Collected here are 17 crystals that contain zinc together with their elastic constant C11, density and bulk modulus, as calculated in the unnamed code with PBEsol. Calculations like these cannot confirm that every one of these crystals is obtainable, and a number of them exist only on paper.

| crystal | structure | C11 (GPa) | density (g/cm³) | bulk modulus (GPa) |
|---|---|---|---|---|
| Mg4ZnCd3Te8 | R3m | 61.56 | 4.791 | 39.4 |
| Zn3PbTe4 | P6_3mc | 48.42 | 5.969 | 40.2 |
| Zn2Cd3Te5 | R3m | 68.70 | 5.811 | 43.9 |
| Zn3HgTe4 | P6_3mc | 76.39 | 6.403 | 47.7 |
| Zn5HgTe5Se | P3m1 | 76.48 | 6.151 | 49.4 |
| Zn3CdTe2Se2 | P3m1 | 77.61 | 5.650 | 51.6 |
| Mg2Zn2HgSe5 | I-4m2 | 86.06 | 5.133 | 54.5 |
| Zn2GeSnAs4 | I-4 | 95.61 | 5.453 | 64.2 |
| ZnSnSe2 | R-3m | 92.44 | 6.421 | 66.2 |
| ZnHgS2 | P6_3mc | 91.54 | 6.197 | 66.5 |
| Th2Zn | I4/mcm | 109.40 | 11.414 | 75.7 |
| RbZnF3 | cubic perovskite | 127.25 | 4.987 | 78.9 |
| HfZnCu2S4 | I-42m | 102.26 | 5.397 | 85.1 |
| Ti3Zn | Cu3Au type | 181.76 | 5.587 | 120.4 |
| Mn2ZnO6 | P-31m | 326.52 | 5.272 | 162.6 |
| Mg3ZnO4 | R-3m | 320.05 | 4.447 | 164.2 |
| ZrTiZn2O6 | R3 | 314.43 | 5.599 | 193.3 |

- Crystals with a higher elastic constant C11 tend to have a higher bulk modulus as well.
- One exception is Zn2GeSnAs4, which has a higher elastic constant C11 than ZnHgS2 (95.61 GPa against 91.54 GPa) but a lower bulk modulus (64.2 GPa against 66.5 GPa).
- Among these crystals, Mg4ZnCd3Te8 has the lowest bulk modulus, 39.4 GPa, and ZrTiZn2O6 the highest, 193.3 GPa.